### Table of shear modulus, density and bulk modulus for crystals of four elements

For 19 crystals of four elements, the shear modulus, density and bulk modulus were calculated with Stillinger-Weber. The program used was LAMMPS. The table below shows the results. The mean atomic mass follows from the chemical formula alone, so it is not a calculated result.

\begin{tabular}{lrrrrr}
\hline
crystal & structure & mean atomic mass (u) & shear modulus (GPa) & density (g/cm³) & bulk modulus (GPa) \\
\hline
ZnCd3Te2S2 & Pm & 90 & 29.4 & 5.4 & 57.4 \\
Cd3HgSeS3 & Pm & 89 & 34.2 & 5.8 & 60.8 \\
ZnCd3Te2Se2 & Pm & 102 & 25.8 & 5.8 & 52.4 \\
Zn4TeSe2S & Ama2 & 72 & 33.1 & 5.1 & 75.4 \\
ZnCd3Te3Se & R3m & 108 & 22.1 & 5.8 & 47.8 \\
Hg4TeSeS2 & P1 & 134 & 19.5 & 8.0 & 56.2 \\
Hg4TeSeS2 & Amm2 & 134 & 19.0 & 8.0 & 55.6 \\
Cd4TeSeS2 & Amm2 & 90 & 31.3 & 5.4 & 54.1 \\
Zn8Te3Se2S3 & Pm & 72 & 34.0 & 5.0 & 84.0 \\
Zn5CdHg2Se8 & Pm & 92 & 26.6 & 6.2 & 63.0 \\
Zn2CdHgTe4 & P-42m & 119 & 18.3 & 6.4 & 47.4 \\
Zn6CdHgSe8 & Cm & 84 & 27.3 & 5.8 & 62.2 \\
Zn7HgSe2S6 & Cm & 63 & 31.3 & 4.9 & 82.8 \\
ZnCdHgSe3 & Imm2 & 103 & 25.1 & 6.5 & 56.6 \\
Zn4HgTeSe4 & Imm2 & 91 & 27.4 & 6.0 & 67.1 \\
Zn5CdSe2S4 & Cm & 60 & 33.4 & 4.6 & 78.5 \\
Zn2Cd4SeS5 & P3m1 & 68 & 37.5 & 4.8 & 71.9 \\
Zn2HgTe2S & P3m1 & 103 & 22.6 & 6.4 & 67.5 \\
Cd4Te2SeS & R3m & 102 & 25.1 & 5.7 & 48.2 \\
\hline
\end{tabular}

If we take the 10 crystals that contain mercury, their average density is 6.4 g/cm³. The remaining crystals average 5.3 g/cm³. In general, the density is higher where the mean atomic mass is higher, although there are exceptions.

Compare ZnCd3Te3Se and Zn5CdHg2Se8. ZnCd3Te3Se has the higher mean atomic mass, 108 u against 92 u. Its density, however, is lower: 5.8 g/cm³ against 6.2 g/cm³. ZnCd3Te3Se is less dense than Zn5CdHg2Se8 even though its atoms are heavier. The reason is that its atoms take up more room: the volume per atom is 30.878 Å³ for ZnCd3Te3Se and 24.569 Å³ for Zn5CdHg2Se8. Density is the mean atomic mass divided by the volume per atom, so the larger volume outweighs the heavier atoms.